Calculated Poisson's ratio, mean nearest-neighbour distance, Young's modulus and minimum direct gap for crystals that contain aluminium

The Poisson's ratio, mean nearest-neighbour distance, Young's modulus and minimum direct gap given below for 10 crystals that contain aluminium come from calculations with PBE+D3 in SIESTA.

| crystal | structure | Poisson's ratio | mean nearest-neighbour distance (Å) | Young's modulus (GPa) | minimum direct gap (eV) |
|---|---|---|---|---|---|
| AlGaSbP | P3m1 | 0.258 | 2.47 | 91 | 0.3 |
| AlGaSbAs | P3m1 | 0.256 | 2.54 | 85 | 0.3 |
| GaAlSb2 | P-4m2 | 0.253 | 2.68 | 78 | 0.5 |
| AlIn2N3 | I-4m2 | 0.308 | 2.06 | 163 | 0.5 |
| AlInAs2 | P-4m2 | 0.280 | 2.54 | 83 | 0.7 |
| AlSb | zinc blende | 0.261 | 2.69 | 78 | 1.5 |
| Al3As2P | Imm2 | 0.262 | 2.41 | 108 | 1.6 |
| AlAs | zinc blende | 0.259 | 2.48 | 101 | 2.0 |
| LaAlO3 | cubic perovskite | 0.209 | 2.06 | 333 | 3.6 |
| AlN | wurtzite | 0.245 | 1.90 | 298 | 4.3 |

The mean Young's modulus is 83 GPa among the 4 crystals that contain antimony and 181 GPa among those that do not. There is a general tendency for the mean nearest-neighbour distance to be smaller where the Young's modulus is higher. AlAs and AlGaSbP go against this tendency: with a Young's modulus of 101 GPa, AlAs exceeds AlGaSbP (91 GPa) in this respect, yet its mean nearest-neighbour distance, 2.48 Å, is larger than that of AlGaSbP, 2.47 Å.